## A table of calculated distance to the site's neighbours and substitution energy for copper-doped crystals

Using VASP and r2SCAN, we determined the distance to the site's neighbours and substitution energy of 10 copper-doped crystals. The table summarizes these results.

\begin{tabular}{lrrrr}
\hline
crystal & crystal structure & defect & mean distance to neighbours (Å) & substitution energy (eV) \\
\hline
MgZn3O4 & P3m1 & Cu-doped, cell of 32 atoms & 1.98 & 5.104 \\
CaH2 & Pnma & Cu-doped, cell of 24 atoms & 2.24 & 3.391 \\
Sr3CrN3 & P6\_3/m & Cu-doped, cell of 28 atoms & 2.00 & 2.701 \\
ZnGeO3 & R-3 & Cu-doped, cell of 40 atoms & 2.02 & 2.496 \\
CrB & Cmcm & Cu-doped, cell of 24 atoms & 2.20 & 1.727 \\
Li3NbS4 & P-43m & Cu-doped, cell of 32 atoms & 2.35 & 1.653 \\
Al4RhRu3 & Im-3m & Cu-doped, cell of 32 atoms & 2.61 & 1.299 \\
AlB2 & P6/mmm & Cu-doped, cell of 24 atoms & 2.38 & 0.538 \\
ScNi2 & cubic Laves & Cu-doped, cell of 24 atoms & 2.43 & 0.394 \\
Hg2TeSe & R3m & Cu-doped, cell of 28 atoms & 2.48 & 0.182 \\
\hline
\end{tabular}

The extremes of the distance to the site's neighbours were 2.61 Å for Cu-doped Al4RhRu3 and 1.98 Å for Cu-doped MgZn3O4. Across the table, the distance to the site's neighbours mostly decreased where the substitution energy increased. The comparison of Cu-doped CaH2 with Cu-doped ZnGeO3 ran counter to this: a substitution energy of 3.391 eV against 2.496 eV came with a distance to the site's neighbours of 2.24 Å against 2.02 Å, so the distance to the site's neighbours of Cu-doped CaH2 was larger.

Only neutral defects were considered, with energies referenced to atoms exchanged with the pure elements.